We run Quantum ESPRESSO 7.5 with PBEsol on 10 crystals of space group R3m that contain oxygen and report their calculated elastic constant C44, shear modulus and effective electron mass in the table. Unlike the other columns, the mean atomic mass depends only on the formula.

| crystal | mean atomic mass (u) | C44 (GPa) | shear modulus (GPa) | electron mass (mₑ) |
|---|---|---|---|---|
| ScInO3 | 41.55 | 57.4 | 58 | 0.30 |
| CsRbBr2O6 | 47.42 | 11.0 | 11 | 0.82 |
| YAsO3 | 42.36 | 18.9 | 21 | 0.93 |
| TlNO3 | 53.28 | 4.0 | 5 | 1.61 |
| HfSnO3 | 69.04 | 51.8 | 57 | 0.38 |
| AgCNO | 37.47 | 1.9 | 4 | 0.71 |
| ScZnInO4 | 41.31 | 52.1 | 53 | 0.26 |
| Sc2CdO4 | 38.05 | 20.6 | 34 | 0.45 |
| BaCO3 | 39.47 | 20.0 | 24 | 0.91 |
| MgSc2O4 | 25.46 | 67.0 | 60 | 0.81 |

The shear modulus reaches its maximum for MgSc2O4 (60 GPa) and its minimum for AgCNO (4 GPa). Crystals with a higher shear modulus mostly have a higher elastic constant C44 as well. One exception involves HfSnO3 and ScZnInO4. The shear modulus of HfSnO3 is higher (57 GPa against 53 GPa), but its elastic constant C44 is lower (51.8 GPa against 52.1 GPa). For the 4 crystals that contain scandium, the mean shear modulus is 51 GPa, while the remaining crystals average 20 GPa.